# Results for crystals that contain oxygen: formation energy and maximum atomic spin moment

We calculated the formation energy and maximum atomic spin moment of 12 crystals that contain oxygen with PBE, running the unnamed code, and the values are set out in the table below. Unlike the other columns, the mean atomic mass was not calculated but taken from the chemical formula.

| crystal | structure | mean atomic mass (u) | formation energy (eV/atom) | max. spin moment of an atom (μB) |
|---|---|---|---|---|
| Zr2HfVO8 | Pmm2 | 44.99 | -3.02 | 0.878 |
| CeGd3O4 | Amm2 | 84.48 | -2.67 | 6.832 |
| Sr2HfFeO6 | Fm-3m | 50.56 | -2.62 | 1.561 |
| GdGaO3 | R3c | 54.99 | -2.60 | 6.797 |
| Sr2ZrRuO6 | P4/mmm | 46.35 | -2.48 | 1.097 |
| ZrTi2PbO6 | P4/mmm | 49.02 | -2.35 | 0.327 |
| LaYFe2O6 | P4/mmm | 43.55 | -2.26 | 2.380 |
| Ba2MnSnO6 | P4/mmm | 54.43 | -2.14 | 2.480 |
| V2MnFeO7 | C2 | 29.51 | -1.97 | 3.835 |
| AlCo4SiO8 | F-43m | 29.91 | -1.52 | 2.614 |
| Cr2FeAuO4 | C2/m | 52.60 | -1.27 | 2.754 |
| Pt3RhO8 | P2/m | 68.01 | -0.55 | 0.313 |

Between the formation energy and the mean atomic mass, no clear relation could be made out for these crystals. Splitting the table into the 3 crystals that contain zirconium and the rest gave mean values of the formation energy of -2.62 eV/atom and -1.96 eV/atom, respectively.